# Crystals of space group Cm: density and mean nearest-neighbour distance

Using SIESTA 5.4.2 with PBEsol, the density and mean nearest-neighbour distance were calculated for 14 crystals of space group Cm, and the results are collected in the table below. The mean atomic mass does not come from the calculations, since it is fixed by the chemical formula.

<table>
<tr><th>crystal</th><th>density (g/cm³)</th><th>mean atomic mass (u)</th><th>mean nearest-neighbour distance (Å)</th></tr>
<tr><td>AlBN2</td><td>3.1</td><td>16.45</td><td>1.59</td></tr>
<tr><td>Al2B3P3N2</td><td>2.9</td><td>20.73</td><td>1.78</td></tr>
<tr><td>MgGeO3</td><td>4.4</td><td>28.99</td><td>1.85</td></tr>
<tr><td>ScGa3O6</td><td>5.5</td><td>35.01</td><td>1.93</td></tr>
<tr><td>TaNb3N4O4</td><td>6.0</td><td>48.31</td><td>1.95</td></tr>
<tr><td>Sc2AlGaIn2N6</td><td>5.1</td><td>41.69</td><td>2.02</td></tr>
<tr><td>AlBAs2</td><td>4.3</td><td>46.91</td><td>2.19</td></tr>
<tr><td>In2AsN</td><td>6.2</td><td>79.64</td><td>2.30</td></tr>
<tr><td>Mn2CuBiSe4</td><td>6.0</td><td>87.29</td><td>2.48</td></tr>
<tr><td>Ga2In2SbAs3</td><td>5.4</td><td>89.45</td><td>2.55</td></tr>
<tr><td>Ge2Sb2S5</td><td>4.4</td><td>61.01</td><td>2.58</td></tr>
<tr><td>SiSn7</td><td>5.4</td><td>107.38</td><td>2.73</td></tr>
<tr><td>Ge2Bi2Te4Se</td><td>6.9</td><td>128.07</td><td>2.84</td></tr>
<tr><td>SnPb4TeS4</td><td>7.4</td><td>120.33</td><td>2.94</td></tr>
</table>

There is a general tendency for the mean atomic mass and the mean nearest-neighbour distance to rise together, so a higher mean atomic mass usually comes with a larger mean nearest-neighbour distance. An exception is Mn2CuBiSe4: its mean atomic mass is higher than that of Ge2Sb2S5 (87.29 u against 61.01 u), yet its mean nearest-neighbour distance is smaller (2.48 Å against 2.58 Å). The largest mean nearest-neighbour distance is found for SnPb4TeS4 and the smallest for AlBN2, with values of 2.94 Å and 1.59 Å.